**Computed mean nearest-neighbour distance, elastic constant C12 and Young's modulus of selected crystals of space group P6/mmm**

The mean nearest-neighbour distance, elastic constant C12 and Young's modulus in this table were calculated for 10 crystals of space group P6/mmm with PET-OMAD-S. The calculations were run in UPET.

| crystal | mean nearest-neighbour distance (Å) | C12 (GPa) | Young's modulus (GPa) |
|---|---|---|---|
| LaRu3B2 | 2.3233 | 189 | 211.2 |
| TaB2 | 1.9962 | 123 | 445.3 |
| NaMo3O9 | 1.9661 | 103 | 234.2 |
| HfTa3B8 | 1.9954 | 102 | 462.4 |
| CaPd5 | 2.7092 | 88 | 156.5 |
| SrPd5 | 2.7429 | 83 | 142.5 |
| BaPd5 | 2.7614 | 77 | 123.0 |
| CaCu5 | 2.5372 | 65 | 115.8 |
| LuH2Cl | 2.2226 | 44 | 68.0 |
| BaSrCd10 | 3.0221 | 28 | 61.0 |

The Young's modulus and the elastic constant C12 tend to rise together: a higher Young's modulus usually comes with a higher elastic constant C12. HfTa3B8 goes against this trend. Its Young's modulus is higher than that of LaRu3B2, 462.4 GPa against 211.2 GPa. Yet its elastic constant C12 is lower, 102 GPa against 189 GPa. The 3 crystals that contain boron have a mean Young's modulus of 373.0 GPa, and the others one of 128.7 GPa.